### Outward shift of the neighbours and defect formation energy of point defects in crystals that contain oxygen from calculation

Calculated outward shift of the neighbours and defect formation energy of 9 point defects in crystals that contain oxygen are collected in the table. All values were obtained with PET-OMat-S+D3(BJ) in UPET 0.3.1.

```
crystal    crystal structure                                                               defect  mean outward shift of neighbours (Å)  defect formation energy (eV)
AlGaIn2O6              P-6m2                                  Al-on-In antisite, cell of 40 atoms                                  -0.2                          -2.8
ScAl3O6                P-3m1                    Sc-on-Al antisite (5-fold site), cell of 40 atoms                                   0.1                          -0.1
LiH2BrO                 Cmcm                           Li vacancy (2-fold site), cell of 39 atoms                                   0.1                           3.5
NaNbO3                   R-3                                         Na vacancy, cell of 39 atoms                                   0.1                           4.1
ZnO                 wurtzite                                         Zn vacancy, cell of 35 atoms                                   0.2                           5.5
Ba2HfTiO6               Amm2                                         Ba vacancy, cell of 29 atoms                                   0.1                           9.0
HfSn3O8                 C222                           Sn vacancy (site 1 of 2), cell of 35 atoms                                   0.3                          12.2
TiSiO4                  Cmmm  Si vacancy, −2% biaxial strain in the (001) plane, cell of 23 atoms                                   0.2                          13.0
SiGe3O8                 P2/m                                         Si vacancy, cell of 47 atoms                                   0.2                          14.1
```

The defect formation energy spans from -2.8 eV for the Al-on-In antisite in AlGaIn2O6 to 14.1 eV for the Si vacancy in SiGe3O8. Where the defect formation energy is higher, the outward shift of the neighbours is usually larger too. Compared with the Sn vacancy in HfSn3O8, the Si vacancy in SiGe3O8 has a higher defect formation energy (14.1 eV against 12.2 eV) but a smaller outward shift of the neighbours (0.2 Å against 0.3 Å), contrary to the trend.

The defects carry no charge, and their energies assume exchange of atoms with the pure elements.